**Table of elastic constant C44 and maximum zone-centre phonon frequency without LO shift for crystals that contain magnesium**

I have now computed elastic constant C44 and maximum zone-centre phonon frequency without LO shift for 10 crystals that contain magnesium with PW91, running SIESTA 5.4.2, and the results are collected in the following table.

<table>
<tr><th>crystal</th><th>C44 (GPa)</th><th>max. phonon at Γ, no LO shift (cm⁻¹)</th></tr>
<tr><td>MgGeN2 (R3m)</td><td>52</td><td>775.9</td></tr>
<tr><td>MgSnN2 (P3m1)</td><td>49</td><td>628.0</td></tr>
<tr><td>MgZnIn4O8 (F-43m)</td><td>68</td><td>567.5</td></tr>
<tr><td>Mg2ZnCdO4 (P4mm)</td><td>76</td><td>554.6</td></tr>
<tr><td>MgHg2N2 (P-3m1)</td><td>48</td><td>385.8</td></tr>
<tr><td>Mg3TeSeS (P3m1)</td><td>13</td><td>345.4</td></tr>
<tr><td>Mg3P2 (P-3m1)</td><td>31</td><td>334.4</td></tr>
<tr><td>KMgAs (P4/nmm)</td><td>14</td><td>303.6</td></tr>
<tr><td>MgCdAsCl (P-6m2)</td><td>18</td><td>223.1</td></tr>
<tr><td>Mg2CdSb2 (P-3m1)</td><td>5</td><td>210.8</td></tr>
</table>

The elastic constant C44 ranges from 5 GPa for Mg2CdSb2 to 76 GPa for Mg2ZnCdO4. Broadly, a crystal with a higher maximum zone-centre phonon frequency without LO shift also has a higher elastic constant C44 in these results. The trend fails for MgGeN2 and Mg2ZnCdO4. MgGeN2 leads in maximum zone-centre phonon frequency without LO shift, 775.9 cm⁻¹ to 554.6 cm⁻¹, and yet its elastic constant C44 of 52 GPa is lower than the 76 GPa of Mg2ZnCdO4.